**Films with (11-20) faces and their ionisation energy, band gap and electron affinity**

The table below lists ionisation energy, band gap and electron affinity for 9 films with (11-20) faces, all calculated at the HSEsol level with VASP. The crystal structures used here had been relaxed beforehand with PBE.

\begin{tabular}{lrrrrr}
\hline
crystal & crystal structure & film & ionisation energy (eV) & band gap (eV) & electron affinity (eV) \\
\hline
CdS(11-20) & NiAs type & 3.8 Å & 7.045 & 3.0 & 4.061 \\
CsNaF2(11-20) & R-3m & 9.5 Å & 6.908 & 6.0 & 0.910 \\
MgZnO2(11-20) & R3m & 8.2 Å & 6.770 & 3.4 & 3.331 \\
Al2PN(11-20) & P3m1 & 5.2 Å & 5.942 & 2.2 & 3.707 \\
AlGaPN(11-20) & R3m & 5.3 Å & 5.933 & 1.6 & 4.377 \\
B2SbAs(11-20) & P3m1 & 3.6 Å & 5.771 & 1.7 & 4.106 \\
SiGe(11-20) & P-3m1 & 7.9 Å, H-capped & 5.194 & 2.0 & 3.148 \\
GeSn2Te2Se(11-20) & P3m1 & 8.7 Å & 5.117 & 1.1 & 4.040 \\
LaCuO2(11-20) & – & 8 Å, La at the surface & 4.924 & 3.6 & 1.362 \\
\hline
\end{tabular}

Among these crystals, CsNaF2(11-20) has the largest band gap (6.0 eV) and GeSn2Te2Se(11-20) the smallest (1.1 eV). Looking across the table, band gap tends to fall as electron affinity rises, although the trend is not strict. The trend does not hold for CdS(11-20) and SiGe(11-20). Although CdS(11-20) has the larger electron affinity (4.061 eV against 3.148 eV), its band gap is larger: 3.0 eV against 2.0 eV.